Below are elastic constant C12 and mean nearest-neighbour distance of 11 crystals that contain zinc, calculated with PET-MAD-S 1.6 using UPET. Mean atomic masses are from the formulas, not from the runs.

```
crystal	mean atomic mass (u)	C12 (GPa)	mean nearest-neighbour distance (Å)
ZnCN2 (R-3m)	26.35	71.2	1.46
Li2ZnAl (Heusler)	26.56	36.9	2.67
Zn3O4 (Fd-3m)	37.16	150.7	1.97
Zn2AlCuS4 (I-42m)	43.69	62.5	2.29
Zn4TeSeS2 (P3m1)	66.53	44.6	2.39
Zn2Cd3HgS6 (P3m1)	71.75	49.3	2.44
MgZn4Cd3Se8 (P3m1)	78.43	38.8	2.50
Zn2AsI (R-3m)	83.15	40.8	2.70
ZnSnTeSe (P3m1)	97.67	22.8	2.65
Zn2Au (antifluorite)	109.24	81.8	2.62
Lu6ZnGeC2 (P4/mmm)	121.19	49.3	2.51
```

The elastic constant C12 ranges from 22.8 GPa for ZnSnTeSe to 150.7 GPa for Zn3O4. The elastic constant C12 and the mean nearest-neighbour distance tend to move in opposite directions: higher elastic constant C12, smaller mean nearest-neighbour distance. An exception: Zn2Au has a higher elastic constant C12 than Zn4TeSeS2 (81.8 GPa, 44.6 GPa), and still its mean nearest-neighbour distance is larger (2.62 Å, 2.39 Å). A further case is Zn2AsI, whose elastic constant C12 of 40.8 GPa is higher than the 22.8 GPa of ZnSnTeSe, even though its mean nearest-neighbour distance of 2.70 Å is larger than the 2.65 Å of ZnSnTeSe. The 3 crystals that contain selenium have a mean elastic constant C12 of 35.4 GPa, the others 67.8 GPa.